# Crystals that contain germanium: calculated volume per atom, density and minimum direct gap

Using VASP 6.6.1 at the AM05 level, I obtained the volume per atom, density and minimum direct gap for 15 crystals that contain germanium, as tabulated below. I list the mean atomic mass for reference. It follows from the chemical formula rather than from the calculations.

| crystal | volume per atom (Å³) | mean atomic mass (u) | density (g/cm³) | minimum direct gap (eV) |
|---|---|---|---|---|
| Si3GeO8 (C2) | 15.30 | 24 | 2.58 | 4.7 |
| Si5Ge (Pmma) | 20.47 | 36 | 2.88 | 0.6 |
| GeS2 (I-42d) | 24.81 | 46 | 3.05 | 2.7 |
| Si3Ge (P3m1) | 20.75 | 39 | 3.14 | 0.6 |
| Si5Ge3 (Pmm2) | 21.14 | 45 | 3.52 | 0.5 |
| GeO2 (P4_12_12) | 15.53 | 35 | 3.73 | 3.5 |
| SiGe (R-3m) | 21.53 | 50 | 3.88 | 0.5 |
| Si3Ge5 (P3m1) | 21.88 | 56 | 4.24 | 0.4 |
| SiGe2 (P-6m2) | 22.01 | 58 | 4.36 | 0.2 |
| SiGe4 (R-3m) | 22.50 | 64 | 4.70 | 0.3 |
| Ge3N4 (P31c) | 12.81 | 39 | 5.07 | 2.1 |
| SiGe2SnO8 (Cmmm) | 9.78 | 35 | 5.95 | 1.7 |
| HfGeSO2 (P4/mmm) | 16.41 | 63 | 6.38 | 1.0 |
| Ba2GeO4 (I4/mmm) | 14.71 | 59 | 6.63 | 3.0 |
| HfZn2GeO6 (R3) | 10.66 | 48 | 7.44 | 3.0 |

GeS2 shows the largest volume per atom in the table, 24.81 Å³, while SiGe2SnO8 shows the smallest, 9.78 Å³. Across the table, the minimum direct gap and the volume per atom broadly move in opposite directions. An exception: GeS2 has a larger minimum direct gap than Si5Ge3 (2.7 eV against 0.5 eV), yet its volume per atom of 24.81 Å³ is larger than the 21.14 Å³ of Si5Ge3. Likewise, the minimum direct gap of GeO2 (3.5 eV) is larger than that of SiGe2SnO8 (1.7 eV), while the volume per atom of GeO2 (15.53 Å³) is larger than that of SiGe2SnO8 (9.78 Å³). I find a mean volume per atom of 13.73 Å³ for the 6 crystals that contain oxygen, and of 20.88 Å³ for all others.